Calculations with SCAN, carried out in VASP, provided the net spin moments per atom of the 6 crystals that contain iodine given in the table. The geometries were not relaxed in these calculations but had been optimized earlier with PBEsol. Unlike the other columns, the mean atomic mass is not obtained from the calculations but from the formula of each crystal.

| crystal | mean atomic mass (u) | net moment per atom (μB) |
|---|---|---|
| Mn2BiSbSe4I2 (Cm) | 101 | 1.00 |
| MnSbSe2I (C2/m) | 92 | 1.00 |
| MnBiSe2I (C2/m) | 110 | 1.00 |
| Fe2AsI (R3m) | 78 | 1.34 |
| Ba2NiI2Cl4 (I4/mmm) | 81 | 0.22 |
| Ba2CuI2Cl4 (I4/mmm) | 82 | 0.11 |

Of the crystals listed, Fe2AsI has the largest net spin moment per atom (1.34 μB) and Ba2CuI2Cl4 the smallest net spin moment per atom (0.11 μB). The net spin moment per atom does not follow the mean atomic mass in any clear way for these crystals. The mean net spin moment per atom amounts to 1.00 μB for the 3 crystals that contain selenium and to 0.56 μB for all other crystals in the table.